Recorded below are the lattice parameter a and bulk modulus of 7 crystals of space group P-43m that contain nitrogen. Every value was calculated with PBE using the unnamed plane-wave code.

```
crystal  a (Å)  bulk modulus (GPa)
In4P3N   5.730                  69
In4PN3   5.278                  98
Y3GaN4   5.105                 116
GaIn3N4  4.922                 132
Sc3GaN4  4.809                 143
Ga3InN4  4.673                 156
Al3BN4   4.220                 221
```

Without exception, a crystal that ranks higher in bulk modulus ranks lower in lattice parameter a.